## Table of maximum atomic spin moment, density of states near the Fermi level, degree of spin polarisation near the Fermi level and density for crystals that contain europium

I computed the maximum atomic spin moment, density of states near the Fermi level, degree of spin polarisation near the Fermi level and density of 12 crystals that contain europium at the PBEsol level with VASP, and the table below summarizes the values.

| crystal | max. spin moment of an atom (μB) | DOS within 0.2 eV of the Fermi level (states/eV per atom) | degree of spin polarisation (%) | density (g/cm³) |
|---|---|---|---|---|
| Li2Eu (cubic Laves) | 6.74 | 0.9 | 49.68 | 3.5 |
| EuZn2AsP (P3m1) | 6.55 | 0.7 | 94.13 | 6.5 |
| EuCd2P2 (P-3m1) | 6.57 | 0.4 | 96.01 | 6.6 |
| EuMg2Bi2 (P-3m1) | 6.63 | 0.9 | 98.27 | 6.8 |
| EuSe (rock salt) | 6.57 | 1.8 | 93.82 | 7.2 |
| EuZn2BiP (P3m1) | 6.57 | 0.4 | 76.39 | 7.6 |
| EuZnSn (Immm) | 6.56 | 1.4 | 79.31 | 7.8 |
| Eu2AlPd2 (Fdd2) | 6.54 | 1.9 | 72.33 | 8.2 |
| EuAgSb (P6_3/mmc) | 6.59 | 1.9 | 97.22 | 8.4 |
| EuPdSb (P6_3/mmc) | 6.43 | 2.2 | 76.17 | 8.8 |
| EuO (rock salt) | 6.55 | 1.4 | 90.70 | 9.1 |
| Eu2AuGe (Heusler) | 6.47 | 3.2 | 87.66 | 9.8 |

In general, the density of states near the Fermi level is higher where the density is higher, though not in every case. This does not hold for EuZn2BiP and Li2Eu. Although the density of EuZn2BiP is higher (7.6 g/cm³ compared with 3.5 g/cm³), its density of states near the Fermi level of 0.4 states/eV per atom is lower than the 0.9 states/eV per atom of Li2Eu. The density ranges from 3.5 g/cm³ for Li2Eu to 9.8 g/cm³ for Eu2AuGe.